For 12 films with (110) faces that contain palladium, density of states near the Fermi level and work function were computed. The method was PBEsol, and the program was VASP. The table shows the results.

| crystal | crystal structure | film | DOS within 0.2 eV of the Fermi level (states/eV per atom) | work function (eV) |
|---|---|---|---|---|
| La2Au3Pd(110) | – | 8 Å, Pd at the surface | 0.60 | 3.5 |
| Sc2CdPd2Sb(110) | – | 9 Å, Cd at the surface | 0.54 | 4.0 |
| ZnAlPd(110) | – | 8 Å, Zn at the surface | 0.39 | 4.1 |
| Zr4Zn2CoPd(110) | – | 10 Å, Co at the surface | 1.19 | 4.1 |
| ZnAl2HgPd2(110) | – | 8 Å, Hg at the surface | 0.45 | 4.2 |
| ZnAl2AgPd2(110) | – | 8 Å, Ag at the surface | 0.42 | 4.4 |
| ZnAl2GaPd2(110) | – | 8 Å, Ga at the surface | 0.44 | 4.5 |
| Hf3Ni5Pd2Si5(110) | – | 10 Å, Pd at the surface | 0.72 | 4.7 |
| Pd4As4TeSe3(110) | – | 9 Å, Te at the surface | 0.47 | 4.8 |
| AlPd(110) | CsCl type | 10.8 Å | 0.34 | 4.8 |
| Ag3Au11Pd4(110) | – | 8 Å, Pd at the surface | 0.36 | 4.9 |
| Ni6AuPd(110) | – | 8 Å, Au at the surface | 1.66 | 5.3 |

Sorting by density of states near the Fermi level gives no clear order in the work function. Ni6AuPd(110) has the largest work function in the table, 5.3 eV. The smallest work function belongs to La2Au3Pd(110), with 3.5 eV.